# Table of bulk modulus, Young's modulus, Poisson's ratio and volume per atom for crystals that contain chromium

This table covers bulk modulus, Young's modulus, Poisson's ratio and volume per atom for 10 crystals that contain chromium. The numbers come from calculations. They were run in SevenNet with SevenNet-0.

| crystal | structure | bulk modulus (GPa) | Young's modulus (GPa) | Poisson's ratio | volume per atom (Å³) |
|---|---|---|---|---|---|
| CrMoN2 | Pmm2 | 341.96 | 260.57 | 0.3730 | 9.4 |
| CrW3C2N2 | Fmm2 | 314.17 | 216.67 | 0.3851 | 10.1 |
| ZrTiCrN3 | Imm2 | 262.99 | 251.53 | 0.3406 | 10.4 |
| CrFeO3 | R3c | 150.78 | 170.92 | 0.3111 | 10.4 |
| ZrTiCrN3 | I4mm | 262.58 | 234.05 | 0.3514 | 10.4 |
| Nb4Cr4CN3 | Amm2 | 275.46 | 179.26 | 0.3915 | 11.4 |
| CrFe | CsCl type | 249.14 | 173.48 | 0.3839 | 11.4 |
| TiV2CrO8 | C2/m | 81.19 | 95.17 | 0.3046 | 12.4 |
| Cr3Pt2W3 | R32 | 267.70 | 144.63 | 0.4100 | 14.6 |
| NaCrTe2 | R-3m | 33.51 | 41.99 | 0.2912 | 26.6 |

The volume per atom and the Young's modulus tend to move in opposite directions. A larger volume per atom usually comes with a lower Young's modulus. ZrTiCrN3 (Imm2) and CrW3C2N2 break this trend. ZrTiCrN3 (Imm2) has the larger volume per atom of the two, 10.4 Å³ against 10.1 Å³. Yet its Young's modulus is higher: 251.53 GPa against 216.67 GPa. NaCrTe2 has the largest volume per atom in the table, at 26.6 Å³. CrMoN2 has the smallest, at 9.4 Å³. 5 of the crystals contain nitrogen. Their mean volume per atom is 10.3 Å³. For the others it is 15.1 Å³.